Shear modulus, Debye temperature, elastic constant C44 and longitudinal speed of sound of elemental crystals: calculated values

The table below gives the shear modulus, Debye temperature, elastic constant C44 and longitudinal speed of sound of 11 elemental crystals, calculated with SevenNet-l3i5 in SevenNet.

| crystal | shear modulus (GPa) | elastic Debye temperature (K) | C44 (GPa) | longitudinal speed of sound (km/s) |
|---|---|---|---|---|
| Au (fcc) | 10 | 95.60 | 8.9 | 2.9 |
| Ta (bcc) | 21 | 146.68 | 17.4 | 3.7 |
| Ag (fcc) | 22 | 189.35 | 29.7 | 3.5 |
| Mo (bcc) | 33 | 244.03 | 16.6 | 5.6 |
| W (bcc) | 90 | 290.78 | 84.4 | 4.8 |
| Ir (fcc) | 123 | 324.03 | 162.6 | 4.9 |
| As (Pm-3m) | 44 | 324.09 | 21.7 | 4.8 |
| Al (hcp) | 17 | 333.43 | 13.5 | 6.0 |
| Al (fcc) | 18 | 336.01 | 15.7 | 6.0 |
| Co (fcc) | 63 | 394.67 | 116.8 | 4.5 |
| Cr (bcc) | 88 | 507.35 | 107.4 | 7.1 |

The highest elastic constant C44 belongs to Ir (162.6 GPa), and the lowest elastic constant C44 to Au (8.9 GPa). There is a general tendency for the elastic constant C44 to be higher where the shear modulus is higher. An exception can be seen in W, whose shear modulus (90 GPa) is higher than that of Co (63 GPa), while its elastic constant C44 (84.4 GPa) is lower than that of Co (116.8 GPa).